Calculated change in volume per atom, density of states near the Fermi level and distance to the site's neighbours for point defects in crystals that contain boron

Below are the change in volume per atom, density of states near the Fermi level and distance to the site's neighbours for 7 point defects in crystals that contain boron. All values are my own calculations, done with r2SCAN in VASP 6.6.1.

```
crystal   crystal structure                      defect  change in volume (%)  DOS within 0.4 eV of the Fermi level (states/eV per atom)  mean distance to neighbours (Å)
LaIr3B2              P6/mmm                    16.7% Ba                   0.0                                                      0.305                            3.230
YB2                  P6/mmm  Sc-doped, cell of 24 atoms                  -2.0                                                      0.290                            2.656
MoB                    Cmcm  Mn-doped, cell of 28 atoms                  -0.7                                                      0.405                            2.317
Al3B5As8                 Cm                      20% Si                   5.1                                                      0.142                            2.317
WB2                P6_3/mmc                    3.12% Al                   2.6                                                      0.269                            1.917
B13C2                  R-3m                     1.92% N                  -0.7                                                      0.140                            1.783
B4AsN3                 P3m1                     16.7% C                  11.3                                                      0.059                            1.594
```

The density of states near the Fermi level ranges from 0.059 states/eV per atom for B4AsN3 with 16.7% C to 0.405 states/eV per atom for Mn-doped MoB. Sorting by density of states near the Fermi level roughly sorts by distance to the site's neighbours too, since higher densities of states near the Fermi level tend to come with larger distances to the site's neighbours. One pair that does not fit is Mn-doped MoB (density of states near the Fermi level 0.405 states/eV per atom, distance to the site's neighbours 2.317 Å) and Sc-doped YB2 (density of states near the Fermi level 0.290 states/eV per atom, distance to the site's neighbours 2.656 Å). The density of states near the Fermi level of Mn-doped MoB is higher, and still its distance to the site's neighbours is smaller.